Films with (11-20) faces: electron affinity and minimum direct gap

Listed below are the electron affinity and minimum direct gap of 14 films with (11-20) faces. All values were calculated with SCAN using VASP. Relaxation of the crystal structures had been carried out with r2SCAN in advance.

| crystal | crystal structure | film | electron affinity (eV) | minimum direct gap (eV) |
|---|---|---|---|---|
| LaLuO3(11-20) | P3m1 | 7.5 Å | 1.10 | 3.5 |
| Si4GeSn(11-20) | P3m1 | 4.0 Å, H-capped | 2.96 | 2.3 |
| Al3Ga2As5(11-20) | R3m | 8.0 Å | 4.09 | 1.8 |
| AlGa2Sb2As(11-20) | P3m1 | 4.2 Å | 3.73 | 1.7 |
| NaBeAs(11-20) | P6_3/mmc | 5.7 Å | 3.07 | 1.7 |
| Cd2HgS3(11-20) | P3m1 | 8.3 Å | 4.52 | 1.6 |
| Al2GaSb3(11-20) | P3m1 | 4.3 Å | 3.73 | 1.6 |
| KSn2AsBr2(11-20) | P-6m2 | 4.2 Å | 3.20 | 1.6 |
| Ge(11-20) | P6_3/mmc | 10.0 Å, H-capped | 3.33 | 1.5 |
| Cd2HgTeS2(11-20) | P3m1 | 8.6 Å | 4.37 | 1.4 |
| AlGa2Sb3(11-20) | P3m1 | 8.8 Å | 4.00 | 1.1 |
| Cs2O(11-20) | R-3m | 10.3 Å | 1.13 | 1.1 |
| In2AsP(11-20) | R3m | 6.3 Å | 4.47 | 1.1 |
| Na2PtC2(11-20) | P-3m1 | 4.5 Å | 2.01 | 1.0 |

The largest minimum direct gap in the table is found for LaLuO3(11-20) (3.5 eV), the smallest for Na2PtC2(11-20) (1.0 eV). No systematic connection between the minimum direct gap and the electron affinity can be made out from the values listed.